## Crystals that contain tin and their calculated minimum optical phonon frequency, maximum zone-centre phonon frequency without LO shift and volume per atom

Table 1 gives calculated values of minimum optical phonon frequency, maximum zone-centre phonon frequency without LO shift and volume per atom for 11 crystals that contain tin. The calculations used GFN1-xTB and were run in tblite 0.8.0. Unlike the other columns, the mean atomic mass comes from the formula alone.

| crystal | structure | min. optical phonon at Γ (cm⁻¹) | mean atomic mass (u) | max. phonon at Γ, no LO shift (cm⁻¹) | volume per atom (Å³) |
|---|---|---|---|---|---|
| Si5SnC6 | P31m | 160 | 27.6 | 805.36 | 11.57 |
| Si3Sn | Pm | 19 | 50.7 | 501.67 | 24.22 |
| Si3Sn2 | Cm | 14 | 64.3 | 490.69 | 25.80 |
| Si7Sn | Pmm2 | 64 | 39.4 | 464.89 | 22.95 |
| Si3Ge2Sn5 | R3m | 20 | 82.3 | 425.72 | 27.86 |
| Si5Ge5Sn2 | Pm | -35 | 61.7 | 412.38 | 24.51 |
| Si2Ge3Sn5 | Cm | 33 | 86.8 | 368.98 | 27.93 |
| Si4Ge3Sn | Pmm2 | 41 | 56.1 | 354.28 | 23.97 |
| Si3Ge4Sn | I-42m | 59 | 61.7 | 352.66 | 24.02 |
| SiGe10Sn | Pm | 38 | 72.8 | 317.59 | 24.71 |
| Ge3Sn | C2/m | 46 | 84.1 | 244.10 | 26.16 |

At 27.93 Å³, the volume per atom of Si2Ge3Sn5 is the largest in the set. At 11.57 Å³, that of Si5SnC6 is the smallest. Where the volume per atom is larger, the mean atomic mass is usually higher as well. Si3Sn runs against this tendency when compared with Si4Ge3Sn. Its volume per atom is larger, with 24.22 Å³ as opposed to 23.97 Å³. Its mean atomic mass, however, is lower, with 50.7 u as opposed to 56.1 u. The 7 crystals that contain germanium have a mean volume per atom of 25.59 Å³. The remaining crystals average 21.13 Å³.

A negative value in the phonon table marks an imaginary frequency. Its presence means that this form of the structure is not stable.